### Crystals that contain lithium compared by volume per atom and density

For 14 crystals that contain lithium, we calculated the volume per atom and density with PBEsol, using VASP. The results are collected in the table that follows. The mean atomic mass in the table is not a result of the calculations. It follows directly from the chemical formula.

```
crystal             volume per atom (Å³)  mean atomic mass (u)  density (g/cm³)
LiPb2N3 (P-3m1)                     13.3                 77.23             9.66
Li3TaO4 (I4/mmm)                     8.8                 33.22             6.24
Cs2LiSbCl6 (Fm-3m)                  28.1                 60.72             3.59
Li3H3N2 (R-3m)                       5.8                  6.48             1.85
LiF (wurtzite)                       9.9                 12.97             2.16
LiH (P1)                             9.1                  3.97             0.72
LiCl (C2/m)                         17.5                 21.20             2.01
LiCu2Cl3 (Cmmm)                     19.3                 40.06             3.45
LiCl (I4/mmm)                       19.9                 21.20             1.77
K2LiBr3 (P-3m1)                     29.6                 54.14             3.04
LiTc (CsCl type)                    12.0                 51.97             7.20
LiNbO3 (R-3)                        11.0                 29.57             4.47
LiCl (wurtzite)                     20.1                 21.20             1.75
Li3Rh (Fm-3m)                       13.1                 30.93             3.92
```

There is a general tendency in the table for a higher mean atomic mass to go along with a higher density. The tendency does not hold everywhere. Compared with LiNbO3, K2LiBr3 has a higher mean atomic mass (54.14 u against 29.57 u) but a lower density (3.04 g/cm³ against 4.47 g/cm³).

Of the two, K2LiBr3 is the less dense even though its atoms are heavier. The explanation lies entirely in the space they occupy: 29.6 Å³ per atom in K2LiBr3, against 11.0 Å³ in LiNbO3. Cs2LiSbCl6 and Li3TaO4 also go against the trend. Although Cs2LiSbCl6 has the higher mean atomic mass of the two (60.72 u versus 33.22 u), the density of Cs2LiSbCl6 is lower: 3.59 g/cm³, compared with 6.24 g/cm³ for Li3TaO4. Why is Cs2LiSbCl6 less dense than Li3TaO4 despite its heavier atoms? The difference in volume per atom, 28.1 Å³ against 8.8 Å³, accounts for it fully. No crystal here exceeds LiPb2N3 in density, which reaches 9.66 g/cm³, and none falls below LiH, at 0.72 g/cm³.